### Aluminium-doped crystals: change in volume per atom, substitution energy and distance to the site's neighbours

Each of the 9 aluminium-doped crystals below appears with its change in volume per atom, substitution energy and distance to the site's neighbours. The values come from calculations with MACE-MPA-0+D3(BJ) in MACE.

| crystal | crystal structure | defect | change in volume (%) | substitution energy (eV) | mean distance to neighbours (Å) |
|---|---|---|---|---|---|
| InSb | wurtzite | Al-doped, cell of 36 atoms | -1.091 | -0.10 | 2.669 |
| Ga4As3P | P3m1 | Al-doped, cell of 32 atoms | -0.048 | -0.24 | 2.417 |
| MgZn7O8 | Amm2 | Al-doped, cell of 32 atoms | -0.745 | -3.13 | 1.800 |
| Ba2ZnGe2O7 | P-42_1m | Al-doped, cell of 24 atoms | 0.140 | -1.52 | 1.778 |
| Cd3Cu2Sn3O8 | C2 | Al-doped, cell of 32 atoms | 0.506 | -2.45 | 1.797 |
| Hg2TeSe | R3m | Al-doped, cell of 28 atoms | -1.886 | -0.88 | 2.489 |
| MgZnCd2Te4 | I-4 | Al-doped, cell of 32 atoms | -1.746 | 0.53 | 2.670 |
| CdHgBr4 | P-4m2 | Al-doped, +2% biaxial strain in the (001) plane, cell of 24 atoms | -3.753 | -0.45 | 2.347 |
| ZnBeO2 | P3m1 | Al-doped, cell of 36 atoms | -1.384 | -3.23 | 1.773 |

Al-doped MgZnCd2Te4 has the largest distance to the site's neighbours in the table, 2.670 Å, and Al-doped ZnBeO2 the smallest, 1.773 Å. On the whole, the distance to the site's neighbours grows with the substitution energy: where the substitution energy is higher, the distance to the site's neighbours is mostly larger too. Al-doped Ba2ZnGe2O7 and Al-doped MgZn7O8 run against this trend: Al-doped Ba2ZnGe2O7 has the higher substitution energy (-1.52 eV against -3.13 eV), yet its distance to the site's neighbours is smaller, 1.778 Å against 1.800 Å. Of the crystals in the table, 4 contain oxygen. Their mean distance to the site's neighbours is 1.787 Å, against 2.518 Å for the remainder. These energies describe neutral defects, for atoms exchanged with the pure elements.